# Band gaps of crystals that contain bromine, calculated values

Here are the calculated band gaps for 7 crystals that contain bromine, obtained with r2SCAN0 in VASP 6.6.1. These values rest on structures relaxed with rev-vdW-DF2. For completeness: the mean atomic mass is derived from the formula alone.

| crystal | band gap (eV) | mean atomic mass (u) |
|---|---|---|
| PbBr2 (R-3m) | 4.3 | 122.3 |
| NiSnBr6 (R3) | 3.7 | 82.1 |
| NiBr2 (R-3m) | 4.7 | 72.8 |
| Co3BrCl5 (Cm) | 5.0 | 48.2 |
| Co2NiBrCl5 (Cm) | 4.9 | 48.2 |
| CoNi2BrCl5 (Cm) | 4.9 | 48.2 |
| Ni3BrCl5 (Cm) | 5.0 | 48.1 |

The band gap and the mean atomic mass mostly run opposite: where the band gap is larger, the mean atomic mass tends to be lower. Compare PbBr2 with NiSnBr6: band gap 4.3 eV against 3.7 eV, mean atomic mass 122.3 u against 82.1 u. The band gap of PbBr2 is larger, and still its mean atomic mass is higher. Of the crystals, 4 contain chlorine. Their mean band gap is 5.0 eV, that of the others 4.2 eV.